The table below lists the band gaps I have calculated so far for 11 crystals that contain lithium, using PBE in PySCF. All structures were relaxed beforehand with PBEsol, and I kept them fixed for the calculations reported here. I list the mean atomic mass for reference. It comes from the chemical formula, not from the calculations.

```
crystal,structure,mean atomic mass (u),band gap (eV)
LiAsSe2,Cc,59.95,0.46
LiPt3,Cu3Au type,148.05,0.00
Li4ZrTiSi2O10,P4mm,21.28,3.29
KLiTa2O6,R32,50.39,2.59
Li3P,Fm-3m,12.95,1.53
Li2AgSb,F-43m,60.88,0.32
Li3As,Fm-3m,23.94,1.19
NaLiO,half-Heusler,15.31,2.97
Li2AuSb,F-43m,83.15,0.00
LiTbIn,half-Heusler,93.56,0.00
Li2CuSb,F-43m,49.80,0.45
```

On the whole, a lower mean atomic mass is mostly found in the crystals whose band gap is larger. I note an exception in Li4ZrTiSi2O10 compared with Li3P: its band gap is larger (3.29 eV versus 1.53 eV), while its mean atomic mass is higher (21.28 u versus 12.95 u).

As is usual for PBE, the calculated band gaps are likely smaller than measured ones.